# Crystals of space group Cm and their calculated density, volume per atom and formation energy

Using VASP at the PBEsol level, the density, volume per atom and formation energy were computed for 18 crystals of space group Cm, and the table below reports them. The mean atomic mass is not a calculated result. It follows directly from the chemical formula.

| crystal | mean atomic mass (u) | density (g/cm³) | volume per atom (Å³) | formation energy (eV/atom) |
|---|---|---|---|---|
| LaScNb2O8 | 41.47 | 5.21 | 13.22 | -3.14 |
| Ba2SrTi4PbO12 | 47.65 | 6.36 | 12.45 | -3.03 |
| HfCd2SiO6 | 52.74 | 7.94 | 11.02 | -2.20 |
| YSc2InN4 | 43.71 | 5.88 | 12.34 | -1.43 |
| Al7GaN8 | 23.17 | 3.64 | 10.57 | -1.41 |
| Mg5SeS4 | 32.87 | 2.35 | 23.21 | -1.37 |
| Ba2Mg4SbAs3 | 71.84 | 4.31 | 27.71 | -0.90 |
| Zn3CdS4 | 54.60 | 4.40 | 20.59 | -0.74 |
| Al5GaAs2P4 | 39.86 | 3.12 | 21.20 | -0.49 |
| ScNbGe2Te8 | 108.66 | 6.49 | 27.80 | -0.40 |
| Ti3TaAl8 | 45.03 | 4.79 | 15.62 | -0.39 |
| Zn3Hg5Se4S4 | 102.70 | 6.92 | 24.66 | -0.35 |
| MgGe2SnN4 | 43.04 | 5.36 | 13.32 | -0.21 |
| In4AsP3 | 78.39 | 4.99 | 26.07 | -0.20 |
| In7SbAs2P4 | 85.66 | 5.19 | 27.39 | -0.17 |
| Sb2As2Te3S3 | 87.23 | 5.57 | 26.00 | -0.08 |
| Si10GeSn4C | 52.52 | 4.01 | 21.78 | 0.26 |
| Si7Pb9 | 128.84 | 6.96 | 30.74 | 0.44 |

Looking at the formation energy column, Si7Pb9 stands at the top with 0.44 eV/atom, whereas LaScNb2O8, at -3.14 eV/atom, has the lowest formation energy of the table. For most pairs of crystals in the table, the one whose formation energy is higher also has the larger volume per atom. The comparison between Si10GeSn4C and ScNbGe2Te8 departs from this pattern, since Si10GeSn4C has the higher formation energy, 0.26 eV/atom against -0.40 eV/atom, while its volume per atom is smaller, 21.78 Å³ against 27.80 Å³. Averaged over the 3 crystals that contain oxygen, the formation energy is -2.79 eV/atom. For the rest of the table the mean is -0.50 eV/atom.